Table of minimum direct gap, electron affinity and ionisation energy for films with (110) faces

Each of the 12 films with (110) faces in the table was calculated with LAK in VASP 6.6.1, and the columns give the resulting minimum direct gap, electron affinity and ionisation energy. These calculations start from structures relaxed with another method, r2SCAN.

| crystal | crystal structure | film | minimum direct gap (eV) | electron affinity (eV) | ionisation energy (eV) |
|---|---|---|---|---|---|
| LiCl(110) | rock salt | 3.6 Å | 5.9 | 1.591 | 7.49 |
| AlN(110) | zinc blende | 12.4 Å | 3.6 | 2.599 | 5.85 |
| ZnTe(110) | zinc blende | 17.1 Å | 2.2 | 3.145 | 5.35 |
| CaC2(110) | I4/mmm | 13.5 Å | 2.2 | 3.278 | 5.24 |
| Ga2SeS(110) | Pmn2_1 | 10.4 Å | 1.9 | 3.963 | 5.87 |
| GaAs(110) | zinc blende | 8.0 Å | 1.8 | 3.805 | 5.27 |
| BAs(110) | zinc blende | 8.4 Å | 1.7 | 4.618 | 5.49 |
| InSb(110) | zinc blende | 11.5 Å | 0.9 | 3.814 | 4.70 |
| HgS(110) | zinc blende | 10.4 Å | 0.9 | 4.955 | 5.85 |
| Ca2AuBi(110) | Heusler | 5.3 Å | 0.5 | 3.092 | 3.33 |
| TiCoBi(110) | half-Heusler | 8.4 Å | 0.4 | 3.853 | 4.26 |
| NbN(110) | I4_1md | 7.1 Å | 0.2 | 2.597 | 2.81 |

Of all entries, LiCl(110) has the largest minimum direct gap, 5.9 eV, and NbN(110) the smallest, 0.2 eV. In this table, ionisation energy and minimum direct gap tend to rise together. The tendency does not hold for HgS(110) and CaC2(110). With 5.85 eV against 5.24 eV, HgS(110) leads in ionisation energy, while its minimum direct gap of 0.9 eV is smaller than the 2.2 eV of CaC2(110).